## Calculated Young's modulus and volume per atom, crystals that contain aluminium

The following table holds Young's modulus and volume per atom of 12 crystals that contain aluminium, as computed with r2SCAN in VASP.

```
crystal,Young's modulus (GPa),volume per atom (Å³)
Mg2AlCuS4 (I-42m),71,20.40
AlInP2 (P-4m2),108,22.91
AlGaIn2Sb2As2 (Pmm2),78,28.71
GaAlP2 (R3m),137,20.67
Al3GaAs3P (R3m),118,22.22
Y2ScAlN4 (P2/m),288,12.30
Al3InN4 (P-43m),267,11.56
Al3Cu (Cu3Au type),117,14.66
AlInB2N4 (P-4m2),362,9.02
AlGaSbAs (Pm),95,25.99
GaAl3As4 (Pm),112,22.85
Al2GaCd3As3Se3 (Cm),74,25.44
```

The Young's modulus and the volume per atom tend to move in opposite directions: a higher Young's modulus usually comes with a smaller volume per atom. Not every pair follows the pattern. For AlInP2 and Mg2AlCuS4, the Young's moduli are 108 GPa and 71 GPa, so AlInP2 has the higher Young's modulus, yet the volumes per atom are 22.91 Å³ and 20.40 Å³, and the volume per atom of AlInP2 is the larger one.

Likewise, the comparison of GaAlP2 with Al3Cu runs against the tendency. GaAlP2 has the higher Young's modulus, 137 GPa compared with 117 GPa, but its volume per atom of 20.67 Å³ is larger than the 14.66 Å³ we compute for Al3Cu. Among these crystals, AlInB2N4 shows the highest Young's modulus (362 GPa), while Mg2AlCuS4 shows the lowest (71 GPa).